The density and mean nearest-neighbour distance of crystals of four elements

Calculations with MACE-MPA-0+D3(BJ) in MACE 0.3.16 provide the density and mean nearest-neighbour distance of the 14 crystals of four elements gathered in the table below. The mean atomic mass in the table is not a result of the calculations but follows directly from the chemical formula.

```
crystal     structure  mean atomic mass (u)  density (g/cm³)  mean nearest-neighbour distance (Å)
Al2GaInP4       P-42m                 45.30             3.48                                 2.40
MgZnSeS          P3m1                 50.18             3.68                                 2.43
Sc2AlGaN4        Imm2                 30.33             4.94                                 2.09
AlGaIn2As4         Cm                 78.25             5.08                                 2.50
Sr2NiTeO6        Immm                 45.75             5.23                                 2.07
Sr3MgNb2O9      P-3m1                 41.13             5.23                                 2.15
MgZnBrN           R3m                 45.90             5.29                                 2.28
LaYSc2O6        I-42m                 41.37             5.38                                 2.13
MgGaInO4          R3m                 38.98             5.47                                 2.00
SrYGaO4          I4mm                 44.32             5.81                                 2.07
Y2Sc2InN5        I4mm                 45.26             5.82                                 2.28
SrSc2HfO6        Imm2                 45.20             5.90                                 2.07
W3MoSe4S4          Pm                 90.97             7.89                                 2.45
HfSnPb2O6        P4mm                 80.76             9.49                                 2.15
```

The mean atomic mass broadly follows the mean nearest-neighbour distance, so that crystals whose mean nearest-neighbour distance is larger tend to have a mean atomic mass that is higher too. Compare Sr3MgNb2O9 and Sr2NiTeO6. Although the mean nearest-neighbour distance of Sr3MgNb2O9 is larger (2.15 Å against 2.07 Å), its mean atomic mass (41.13 u) is lower than the 45.75 u of Sr2NiTeO6. The mean nearest-neighbour distances range from 2.00 Å for MgGaInO4 up to 2.50 Å for AlGaIn2As4.